Calculations with SevenNet 0.13.0 at the SevenNet-0 level supply the change in volume per atom and distance to the site's neighbours of the 16 germanium-doped crystals assembled in the table.

| crystal | crystal structure | defect | change in volume (%) | mean distance to neighbours (Å) |
|---|---|---|---|---|
| AuPdSn2 | P-3m1 | Ge-doped, cell of 36 atoms | 1.22 | 2.8945 |
| InAs | zinc blende | Ge-doped, cell of 32 atoms | 0.12 | 2.6201 |
| ScInN2 | R-3m | Ge-doped, cell of 28 atoms | 6.80 | 2.5834 |
| ZnS | P6_3mc | Ge-doped, cell of 36 atoms | 1.54 | 2.5783 |
| AlGaSbAs | R3m | Ge-doped, cell of 28 atoms | 0.34 | 2.4944 |
| Al4SbAsP2 | P-42m | Ge-doped, cell of 32 atoms | 0.92 | 2.4744 |
| Sn3N4 | P6_3/m | Ge-doped, cell of 28 atoms | 4.79 | 2.4256 |
| ScAlN2 | Cm | Ge-doped, cell of 36 atoms | 0.06 | 2.1201 |
| MgB4 | Pnma | Ge-doped, cell of 40 atoms | 3.20 | 2.1050 |
| Al2O3 | C2/m | Ge-doped, cell of 30 atoms | 2.22 | 2.0139 |
| AlInO3 | R3c | Ge-doped, cell of 40 atoms | -1.24 | 1.9832 |
| AlCuO2 | R-3m | Ge-doped, cell of 28 atoms | 1.23 | 1.9290 |
| AlN | zinc blende | Ge-doped, cell of 54 atoms | 0.46 | 1.9066 |
| Si3C5 | P-43m | Ge-doped, cell of 64 atoms | 1.79 | 1.8893 |
| Hf2SiSnO8 | I-4m2 | Ge-doped, cell of 48 atoms | 0.86 | 1.7702 |
| BN | wurtzite | Ge-doped, cell of 36 atoms | 3.42 | 1.7480 |

Within this table, the distance to the site's neighbours and the change in volume per atom show no clear relation to each other. The largest distance to the site's neighbours in the set belongs to Ge-doped AuPdSn2 (2.8945 Å), and the smallest to Ge-doped BN (1.7480 Å). With almost matching distances to the site's neighbours of 2.6201 Å and 2.5834 Å, Ge-doped InAs and Ge-doped ScInN2 nonetheless differ distinctly in change in volume per atom (0.12 % versus 6.80 %). Averaged over the 4 crystals that contain oxygen, the distance to the site's neighbours is 1.9241 Å, while the other crystals average 2.3200 Å.